Computed density and formation energy of selected crystals of space group R3m

This file covers 12 crystals of space group R3m. Their density and formation energy are results of calculations with PBEsol in GPAW, not measured values.

<table>
<tr><th>crystal</th><th>density (g/cm³)</th><th>formation energy (eV/atom)</th></tr>
<tr><td>Li4ZnRh2Pb</td><td>7.22</td><td>-0.2702</td></tr>
<tr><td>TaGe2B</td><td>9.31</td><td>0.1292</td></tr>
<tr><td>AlB3SbAs3</td><td>4.97</td><td>0.2007</td></tr>
<tr><td>NbGe2B</td><td>6.88</td><td>0.0998</td></tr>
<tr><td>MnInF3</td><td>4.95</td><td>-1.9162</td></tr>
<tr><td>TiRuCN</td><td>7.37</td><td>-0.4667</td></tr>
<tr><td>Ta2Co9Mo</td><td>11.94</td><td>-0.2183</td></tr>
<tr><td>Ge3Sn</td><td>5.42</td><td>0.0427</td></tr>
<tr><td>Ti7VC4</td><td>4.72</td><td>-0.6657</td></tr>
<tr><td>AlBiO3</td><td>8.42</td><td>-2.1390</td></tr>
<tr><td>NiPO3</td><td>4.02</td><td>-1.0029</td></tr>
<tr><td>VGe2B</td><td>6.28</td><td>0.1682</td></tr>
</table>

These data do not suggest a clear dependence of the density on the formation energy.